**Films that contain titanium compared by work function and surface energy**

We start from 17 films that contain titanium. For each of them the table gives the work function and surface energy, calculated at the PBEsol level with GPAW 26.7.0.

| crystal | crystal structure | film | work function (eV) | surface energy (J/m²) |
|---|---|---|---|---|
| Ti2CN(100) | Pmmn | 6.0 Å | 3.7 | 3.5 |
| HfTiC(11-20) | R3m | 7.9 Å | 3.2 | 3.0 |
| TiMoN2(11-20) | P-6m2 | 8.5 Å | 4.1 | 2.9 |
| Ti2InC(11-20) | P6_3/mmc | 7.8 Å | 3.4 | 2.5 |
| ZrTiSi4(110) | F222 | 4.2 Å | 3.7 | 2.0 |
| TiAl(110) | P4/mmm | 7.9 Å | 4.1 | 1.8 |
| HfTiGe2(010) | Amm2 | 5.7 Å | 4.1 | 1.8 |
| Ti3TaAl6Ni2(100) | P2/m | 13.5 Å | 4.8 | 1.8 |
| Ti2O3(10-11) | R-3c | 6.3 Å | 3.8 | 1.8 |
| ZrTiSi3Ge(100) | C2 | 8.7 Å | 4.1 | 1.7 |
| YTiGe(100) | P4/nmm | 8.0 Å | 3.5 | 1.7 |
| Ti3Sn(001) | Cmcm | 4.7 Å | 4.3 | 1.7 |
| TiCoSiGe(100) | Pmn2_1 | 3.8 Å | 4.7 | 1.6 |
| Ti2VC2N(110) | I4mm | 8.4 Å | 3.7 | 1.5 |
| TiPdSi2(100) | Pmn2_1 | 5.9 Å | 4.6 | 1.4 |
| HfTiCrN3(110) | I4mm | 8.6 Å | 3.1 | 1.3 |
| Ti2GaSeS2(100) | C2 | 3.5 Å | 4.1 | 0.8 |

Of the crystals in the table, Ti2CN(100) has the highest surface energy, 3.5 J/m², and Ti2GaSeS2(100) has the lowest, 0.8 J/m². The surface energy does not follow the work function in any recognisable way in this set. If we take only the 4 crystals that contain carbon, we find a mean surface energy of 2.6 J/m², compared with 1.7 J/m² for all others.